The following data cover 12 crystals of space group Immm that contain chlorine. Their band gap, formation energy and volume per atom were calculated with PBE, using VASP 6.6.1.

| crystal | band gap (eV) | formation energy (eV/atom) | volume per atom (Å³) |
|---|---|---|---|
| Cu3BrCl2 | 0.16 | −0.200 | 17.9 |
| Li4AgCl5 | 2.80 | −1.548 | 18.4 |
| Cu4AgCl5 | 0.00 | −0.267 | 18.4 |
| Na4AgCl5 | 2.68 | −1.556 | 22.8 |
| Ag3BrCl2 | 0.80 | −0.424 | 23.0 |
| Na3BrCl2 | 4.43 | −1.766 | 24.4 |
| Cs2CdClF3 | 3.55 | −2.241 | 26.1 |
| Au3BrCl2 | 0.00 | 0.144 | 27.1 |
| K4AgCl5 | 2.89 | −1.653 | 30.0 |
| Rb4AgCl5 | 2.77 | −1.631 | 33.8 |
| K3BrCl2 | 4.62 | −1.927 | 34.2 |
| Cs3BrCl2 | 4.45 | −1.955 | 46.4 |

The band gap follows no single direction through the series Cu3BrCl2 0.16 eV, Ag3BrCl2 0.80 eV, Au3BrCl2 0.00 eV. Where the formation energy is higher, the band gap is generally smaller. One departure from the tendency involves K3BrCl2 and Cs2CdClF3. Although K3BrCl2 has the higher formation energy of the two, at −1.927 eV/atom against −2.241 eV/atom, its band gap of 4.62 eV is larger than the 3.55 eV of Cs2CdClF3. With PBE, calculated band gaps tend to fall below the measured values.